The table lists the longitudinal speed of sound, density and bulk modulus of 11 crystals of space group Pm that contain germanium, calculated with PET-OMat-S in UPET.

```
crystal,longitudinal speed of sound (km/s),density (g/cm³),bulk modulus (GPa)
Nb3Ni3Si2GeSn,5.472,7.4,149
CoNi3Si2Ge2,5.858,7.1,157
Co3Mo3Si2GeSn,5.415,8.0,175
Co2PdPtGe4,4.660,9.8,140
Pt3IrSi2Ge2,4.458,12.9,168
ZrNiPt2Ge4,3.872,10.1,120
PdPtSiGe,4.459,10.4,143
Pt3RuSi3Ge,4.876,11.5,177
Pd3PtIr2Ge3,4.180,13.3,177
Ni2Pd2SiGe3,4.859,8.1,128
CoPd3Si3Ge,5.402,7.6,146
```

Density and longitudinal speed of sound tend to move in opposite directions in this table. Compare Pt3IrSi2Ge2 with ZrNiPt2Ge4: density 12.9 g/cm³ against 10.1 g/cm³, longitudinal speed of sound 4.458 km/s against 3.872 km/s. The density of Pt3IrSi2Ge2 is higher, yet its longitudinal speed of sound is higher. The 6 crystals that contain platinum have a mean density of 11.3 g/cm³, the others one of 7.6 g/cm³.